**Table of effective hole mass and minimum direct gap for crystals that contain nitrogen**

This entry covers 14 crystals that contain nitrogen. Their effective hole mass and minimum direct gap were calculated with LDA, using CP2K. The crystal structures had been relaxed with PBE before these calculations.

| crystal | hole mass (mₑ) | minimum direct gap (eV) |
|---|---|---|
| Sc2AlN3 (Immm) | 0.39 | 1.5 |
| GaAlN2 (Pmn2_1) | 0.60 | 2.7 |
| Sc7InN8 (C2/m) | 0.37 | 0.3 |
| Al2GaBN4 (P3m1) | 0.76 | 3.5 |
| Ge2SnN4 (Imma) | 0.74 | 0.6 |
| ScAl2InN4 (P3m1) | 0.82 | 1.6 |
| Ga3InN4 (R3m) | 0.25 | 0.5 |
| ScGa2N3 (P6_3mc) | 0.61 | 2.0 |
| YSc2In2N5 (R3m) | 0.41 | 1.6 |
| Y2ScInN4 (R3m) | 0.42 | 1.4 |
| YAl2BN4 (P3m1) | 0.66 | 2.0 |
| Sc4InN5 (I4/m) | 0.43 | 1.4 |
| ScInN2 (R-3m) | 0.41 | 1.3 |
| Zn2SiGeN4 (Pc) | 1.10 | 2.7 |

Crystals with a larger effective hole mass mostly have a larger minimum direct gap as well. The tendency has exceptions. Ge2SnN4 and YSc2In2N5 do not fit the tendency. The effective hole mass is 0.74 mₑ for Ge2SnN4 and 0.41 mₑ for YSc2In2N5. The minimum direct gap is 0.6 eV for Ge2SnN4 and 1.6 eV for YSc2In2N5, so the minimum direct gap of Ge2SnN4 is smaller. ScAl2InN4 too goes against the tendency when set beside GaAlN2. It has the larger effective hole mass of the two, 0.82 mₑ compared with 0.60 mₑ for GaAlN2. Its minimum direct gap, 1.6 eV, is smaller than the 2.7 eV found for GaAlN2. Al2GaBN4 has the largest minimum direct gap in the table, at 3.5 eV. Sc7InN8 has the smallest, at 0.3 eV.